For 14 crystals that contain tungsten, the elastic constant C13 and density were calculated with MACE-MPA-0 using MACE 0.3.16, and the results are given below.

```
crystal	structure	C13 (GPa)	density (g/cm³)
Li2ZrWO6	P4/m	49	5.228
TiAg2WS6	R3	33	5.382
WMoO6	P4/mmm	41	5.441
ZrAg2WS6	R3	40	5.490
TiWTe8	P422	16	7.142
WAs2	P6_3/mmc	106	9.781
TiTaCo9W	P4mm	168	10.974
WMoGeC	P3m1	165	11.830
TaWSb2	P-6m2	170	12.430
Co3W3SiGe2	P-6	195	12.799
HfWCN	R3m	206	14.584
HfW2CN2	P-3m1	182	14.904
HfTaWC	P-6m2	129	15.250
TaW4C5	P-6m2	290	15.466
```

In this table, elastic constant C13 and density tend to rise together. Compare Li2ZrWO6 and TiWTe8: the elastic constant C13 is 49 GPa for Li2ZrWO6 and 16 GPa for TiWTe8, yet the density of Li2ZrWO6, 5.228 g/cm³, is lower than that of TiWTe8, 7.142 g/cm³. A mean elastic constant C13 of 194 GPa holds for the 5 crystals that contain carbon, and a mean of 91 GPa for all others.